## Elastic constant C11 and Debye temperature of crystals that contain cadmium

Below, 9 crystals that contain cadmium are compared by their elastic constant C11 and Debye temperature. Every entry is a calculated result, obtained with Stillinger-Weber in LAMMPS 22 Jul 2025.

\begin{tabular}{lrr}
\hline
crystal & C11 (GPa) & elastic Debye temperature (K) \\
\hline
Zn3CdSeS3 (R3m) & 135 & 337.9 \\
Zn3CdS4 (P-43m) & 123 & 347.4 \\
CdS (P6\_3mc) & 119 & 331.8 \\
CdZnS2 (I-42d) & 111 & 324.3 \\
CdHgS2 (P6\_3mc) & 110 & 258.0 \\
Cd3Hg3SeS5 (P3m1) & 106 & 245.8 \\
Cd4Hg2TeSe5 (P3m1) & 82 & 207.9 \\
ZnCd2HgTe4 (P-4m2) & 75 & 176.8 \\
HgCdTe2 (P-4m2) & 67 & 161.3 \\
\hline
\end{tabular}

A higher Debye temperature usually goes together with a higher elastic constant C11 in this table. The tendency does not hold for Zn3CdS4 and Zn3CdSeS3. Of the two, Zn3CdS4 has the higher Debye temperature, at 347.4 K compared with 337.9 K. Its elastic constant C11, however, is lower: 123 GPa compared with 135 GPa. The elastic constant C11 ranges from 67 GPa for HgCdTe2 to 135 GPa for Zn3CdSeS3. Averaged over the 6 crystals that contain sulfur, the elastic constant C11 is 117 GPa. The remaining crystals average 75 GPa.

These calculations say nothing about whether every crystal listed can be made. Some of the crystals exist only on paper.